Density and volume per atom of selected crystals of two elements

The density and volume per atom of 16 crystals of two elements were determined by LDA calculations in VASP 6.6.1 and are presented below. The mean atomic mass is not a computed quantity but follows directly from the chemical formula.

```
crystal,density (g/cm³),volume per atom (Å³),mean atomic mass (u)
CaMg (R-3m),1.8,29.91,32.2
Ca3Mg (Fm-3m),1.8,32.55,36.1
BeF2 (P3_121),2.6,10.05,15.7
SiO2 (P3_121),2.7,12.21,20.0
GeS2 (fluorite),4.1,18.50,45.6
CuO (zinc blende),6.2,10.62,39.8
TaO3 (ReO3 type),6.4,14.83,57.2
LiIn3 (Cu3Au type),6.8,21.51,87.8
In3Se (Cu3Au type),7.1,24.60,105.9
MgCd5 (P-62m),8.2,19.88,97.7
FeAs (rock salt),8.2,13.21,65.4
PbO (wurtzite),9.1,20.29,111.6
AuSb3 (Im-3m),9.4,24.86,140.6
PdSn (Pnma),10.1,18.53,112.6
RbAu5 (P6/mmm),14.4,20.58,178.4
CuAu (R-3m),15.3,14.16,130.3
```

With some exceptions, the crystals with a higher density also show a higher mean atomic mass. A counterexample is given by SiO2 and Ca3Mg. With a density of 2.7 g/cm³, SiO2 exceeds Ca3Mg (1.8 g/cm³) in this respect, but its mean atomic mass, 20.0 u, is lower than the 36.1 u found for Ca3Mg. That Ca3Mg is less dense than SiO2 while having heavier atoms is explained entirely by its larger volume per atom, which is 32.55 Å³ for Ca3Mg and 12.21 Å³ for SiO2. Crystals that contain gold, 3 in number, show a mean density of 13.0 g/cm³, whereas the others show a mean of 5.8 g/cm³.